# Minimum direct gap and formation energy across crystals of space group R-3m

This section reports the minimum direct gap and formation energy of 12 crystals of space group R-3m. The values were computed at the PBE level using the unnamed plane-wave code.

```
crystal,minimum direct gap (eV),formation energy (eV/atom)
GeSnTe2,0.29,-0.18
SiGe,0.38,0.02
ZrSn3S8,0.74,-0.62
NaBiTe2,1.28,-0.55
KSbS2,1.41,-0.70
Na3AuI4,1.44,-0.98
AuAsO2,1.68,-0.42
Mg4Zn3O7,1.86,-2.08
Al3In2N5,2.11,-0.44
Li2HCl,4.02,-1.04
NaHF2,6.97,-2.25
LiHF2,8.25,-2.32
```

In general, the formation energy falls as the minimum direct gap rises, though not in every case. The tendency does not hold for AuAsO2 and ZrSn3S8: AuAsO2 has the larger minimum direct gap, 1.68 eV against 0.74 eV, but a higher formation energy, -0.42 eV/atom against -0.62 eV/atom. The formation energy ranges from -2.32 eV/atom for LiHF2 to 0.02 eV/atom for SiGe.